Here 16 crystals of space group P3m1 that contain phosphorus are set side by side by their transverse speed of sound, elastic constant C44 and estimated Vickers hardness. Every value was computed with PBEsol using VASP.

| crystal | transverse speed of sound (km/s) | C44 (GPa) | estimated Vickers hardness (GPa) |
|---|---|---|---|
| InBP2 | 3.123 | 40.28 | 6 |
| In6Sb3As2P | 2.064 | 20.37 | 4 |
| B3P2N | 7.058 | 156.95 | 23 |
| AlB3AsP3 | 5.201 | 72.37 | 14 |
| Ga6Sb3As2P | 2.603 | 31.45 | 5 |
| AlBP2 | 5.217 | 54.29 | 11 |
| Al4Sb2AsP | 2.945 | 25.75 | 5 |
| Al4Ga2As5P | 3.174 | 32.85 | 6 |
| In4Sb2AsP | 1.999 | 18.57 | 3 |
| Al6Sb3As2P | 2.947 | 28.86 | 5 |
| AlIn2P2N | 2.844 | 32.48 | 6 |
| In2SbP | 2.082 | 19.32 | 3 |
| AlGaIn2P4 | 3.033 | 30.59 | 6 |
| GaIn2As2P | 2.454 | 27.98 | 5 |
| Al3SbAsP | 3.201 | 31.43 | 5 |
| Ga2PN | 3.394 | 51.79 | 9 |

The highest elastic constant C44 in the table belongs to B3P2N, at 156.95 GPa, while In4Sb2AsP sits at the other end with 18.57 GPa. In most cases, the crystals with the higher elastic constant C44 are also the ones with the higher estimated Vickers hardness. Ga6Sb3As2P and AlGaIn2P4 go against the tendency: Ga6Sb3As2P has the higher elastic constant C44 of the two (31.45 GPa against 30.59 GPa), while its estimated Vickers hardness is lower (5 GPa against 6 GPa). The series Al6Sb3As2P 28.86 GPa, Ga6Sb3As2P 31.45 GPa, In6Sb3As2P 20.37 GPa shows no steady trend in the elastic constant C44 as one element is swapped for its heavier group neighbours.